The following 11 crystals that contain palladium were calculated with MACE-MPA-0 in MACE 0.3.16, and the table reports their shear modulus and minimum optical phonon frequency.

| crystal | structure | shear modulus (GPa) | min. optical phonon at Γ (cm⁻¹) |
|---|---|---|---|
| Fe2Pd3Pt3 | P4mm | 89.49 | 89.58 |
| Al2Pd | P-62m | 42.45 | 59.86 |
| Co2PdRu2Si10 | R3m | 23.40 | 44.89 |
| Mn2Ni3Pd3N2 | P4mm | 52.13 | 38.38 |
| MnFeNi5Pd | Amm2 | 92.34 | 131.87 |
| Ni3Pd | P-6m2 | 76.62 | 81.89 |
| Fe2CoNi4Pd | C2/m | 94.92 | 102.90 |
| Fe3CoNiPd | Amm2 | 63.38 | 128.46 |
| Ni2PdSi3 | P4mm | 55.23 | 66.45 |
| MnNi4Pd2Pt | Pmmm | 79.99 | 96.44 |
| Pd2TeSe3 | P2_1 | 22.01 | 54.50 |

A higher minimum optical phonon frequency usually goes with a higher shear modulus in this table. Fe3CoNiPd and Fe2Pd3Pt3 run counter to this tendency. Fe3CoNiPd has the higher minimum optical phonon frequency of the two, 128.46 cm⁻¹ against 89.58 cm⁻¹, but a lower shear modulus, 63.38 GPa against 89.49 GPa. The 4 crystals that contain iron have a mean shear modulus of 85.03 GPa, compared with 50.26 GPa for the others. The shear moduli range from 22.01 GPa for Pd2TeSe3 to 94.92 GPa for Fe2CoNi4Pd.

Not every crystal considered here is necessarily one that can be made, and calculations of this kind do not settle the question. Some exist only on paper.